A table of formation energy and density for crystals that contain arsenic

Below you will find 17 crystals that contain arsenic. Their formation energy and density were calculated with LDA, and the unnamed code was the program used. The column with the mean atomic mass is worked out from the formula and is not an output of the calculations.

```
crystal          structure  formation energy (eV/atom)  density (g/cm³)  mean atomic mass (u)
Al5GaAs3P2N             Cm                      -0.486             3.64                  42.1
AlGa2InSb3As            Cm                      -0.145             5.41                  90.2
PdGeAs        half-Heusler                      -0.221             7.89                  84.7
Ga2CdAs2              Cmmm                       0.098             6.84                  80.3
Ga2AgAs2              Cmmm                       0.119             7.13                  79.4
In5Sb4As            P4/mmm                       0.098             7.72                 113.6
MgGeAs2              I-42d                      -0.243             4.29                  61.7
Ga3B3Sb5As              Cm                       0.231             5.98                  77.1
Li2BiAsO6             P4/m                      -1.414             6.12                  39.4
TaVSi2As2             P4mm                      -0.554             8.30                  73.0
Ga2In2As3F3             R3                      -0.871             4.99                  65.1
Mg2SiGeAs4             I-4                      -0.276             4.00                  56.1
GaAlAs2               P3m1                      -0.386             4.62                  61.6
Ga5AsP2N2              R3m                      -0.246             5.19                  51.3
Ga2AsP               F-43m                      -0.358             4.91                  61.3
LaPd2As2            I4/mmm                      -0.946             8.98                 100.3
Ga2AsP                Ima2                      -0.359             4.91                  61.3
```

The highest density belongs to LaPd2As2, at 8.98 g/cm³. At the other end sits Al5GaAs3P2N, whose density of 3.64 g/cm³ is the lowest in the table. One trend stands out: when the density is higher, the mean atomic mass is in most cases higher too. Not every pair follows it. Compare Li2BiAsO6 and MgGeAs2: the density of Li2BiAsO6 is 6.12 g/cm³, that of MgGeAs2 is 4.29 g/cm³, but for the mean atomic mass we find 39.4 u for Li2BiAsO6 and 61.7 u for MgGeAs2, so the mean atomic mass of Li2BiAsO6 is lower. How can MgGeAs2 be less dense than Li2BiAsO6 when its atoms are heavier? Each atom takes up more room, 23.901 Å³ against 10.692 Å³. Since density is mean atomic mass over volume per atom, that difference in volume is what decides it. If we average separately, the 3 crystals that contain aluminium reach a mean density of 4.56 g/cm³, and the rest reach 6.23 g/cm³. A general point about LDA: its volumes tend to be slightly too small, and its densities slightly too high.